**Crystals of space group Cm: shear modulus and mean nearest-neighbour distance**

We start from a table of 11 crystals of space group Cm. The columns give the shear modulus and mean nearest-neighbour distance, which were obtained from PET-MAD-S 1.6 calculations run in UPET.

| crystal | shear modulus (GPa) | mean nearest-neighbour distance (Å) |
|---|---|---|
| W2MoN3 | 124 | 2.16 |
| TaWMoP3 | 118 | 2.46 |
| Al2B4P5N | 113 | 1.87 |
| ScGa2N3 | 72 | 1.96 |
| GaSi11 | 47 | 2.47 |
| AlIn2As2P | 32 | 2.46 |
| Ba2MgInSiGe | 29 | 2.97 |
| Si7Pb9 | 20 | 2.65 |
| Mg4ZnCd3Se3S5 | 19 | 2.46 |
| Ge2Pb2TeSe3 | 10 | 2.73 |
| Rb2K2Se3S3 | 9 | 2.67 |

Comparing the columns, crystals with a larger mean nearest-neighbour distance mostly have a lower shear modulus. Compare W2MoN3 and Al2B4P5N. W2MoN3 has the larger mean nearest-neighbour distance, 2.16 Å against 1.87 Å. But its shear modulus, 124 GPa, is higher than the 113 GPa of Al2B4P5N. If we sort by shear modulus, W2MoN3 comes out on top with 124 GPa and Rb2K2Se3S3 ends up last with 9 GPa.